Listed below are 7 point defects in crystals that contain ruthenium with their substitution energy and distance to the site's neighbours. All values were calculated with LDA, using the unnamed code.

```
crystal    crystal structure                                                                 defect  substitution energy (eV)  mean distance to neighbours (Å)
Ru3OsB8                 Amm2                                             Fe-doped, cell of 36 atoms                     -0.03                           2.1101
EuRu4P12                Im-3                                             Rh-doped, cell of 34 atoms                     -0.79                           2.3433
Ru2PS2Br                P2_1                                             Se-doped, cell of 24 atoms                      0.00                           2.4367
Al4RhRu3               Im-3m                                             Cu-doped, cell of 32 atoms                      1.30                           2.5807
RuSi               CsCl type                                             In-doped, cell of 32 atoms                      2.08                           2.6097
Sr2TiRuO6             P4/mmm                                             Ba-doped, cell of 40 atoms                      0.15                           2.7665
YRu3B2                  Cmmm  Sr-doped, −1.6% biaxial strain in the (10-10) plane, cell of 36 atoms                      1.82                           3.1056
```

At the top of the range in distance to the site's neighbours stands Sr-doped YRu3B2, with 3.1056 Å. At the bottom stands Fe-doped Ru3OsB8, with 2.1101 Å. On the whole, the distance to the site's neighbours is larger where the substitution energy is higher. Fe-doped Ru3OsB8 and Rh-doped EuRu4P12 are an exception. The substitution energy of Fe-doped Ru3OsB8, -0.03 eV, exceeds that of Rh-doped EuRu4P12, -0.79 eV, yet the distance to the site's neighbours of Fe-doped Ru3OsB8 is smaller: 2.1101 Å against 2.3433 Å. All defects are taken as neutral, with energies referred to the pure elements as the source and sink of atoms.